Crystals of 5 elements: calculated volume per atom and effective hole mass

We calculated the volume per atom and effective hole mass of 14 crystals of 5 elements using AM05 as implemented in SIESTA 5.4.2, and the results are collected in the following table. Unlike the other columns, the mean atomic mass was obtained from the formula rather than from the calculations.

```
crystal	structure	volume per atom (Å³)	hole mass (mₑ)	mean atomic mass (u)
CsSnIBrCl	Pmmm	39.94	0.4	99
Ti2Tl2AsPSe10	Cm	29.06	1.0	88
Mg3ZnTe2SeS	Pm	28.22	0.6	63
MgZn3Te2SeS	Pm	26.08	0.3	73
RbZn2BBr2O3	R32	23.62	2.0	48
Mg4GaInAg2S8	Amm2	23.08	1.0	47
CuAg2TeS3Cl	Cm	22.95	0.9	67
RbZn2BCl2O3	R32	21.86	2.1	38
Cu2AgTeS3Cl	Cm	21.25	0.9	62
KNa2Ti2AgO6	C2	14.09	2.2	32
NbVZnCdO7	P1	13.80	2.8	39
BaSrZrTiO6	Pm	13.35	1.3	46
Rb2KTaNb2O9	P3m1	13.19	1.6	48
NaLiTaNbO6	R3	11.44	2.7	40
```

Across the table, the mean atomic mass generally follows the volume per atom: where the volume per atom is larger, the mean atomic mass is usually higher too. This trend does not hold for every pair, however. Of RbZn2BCl2O3 and Rb2KTaNb2O9, RbZn2BCl2O3 has the larger volume per atom (21.86 Å³ against 13.19 Å³), yet its mean atomic mass (38 u) is lower than that of Rb2KTaNb2O9 (48 u). The 7 crystals that contain oxygen have a mean volume per atom of 15.91 Å³, while the remaining ones average 27.23 Å³. Of all entries, CsSnIBrCl shows the largest volume per atom, 39.94 Å³, and NaLiTaNbO6 the smallest, 11.44 Å³.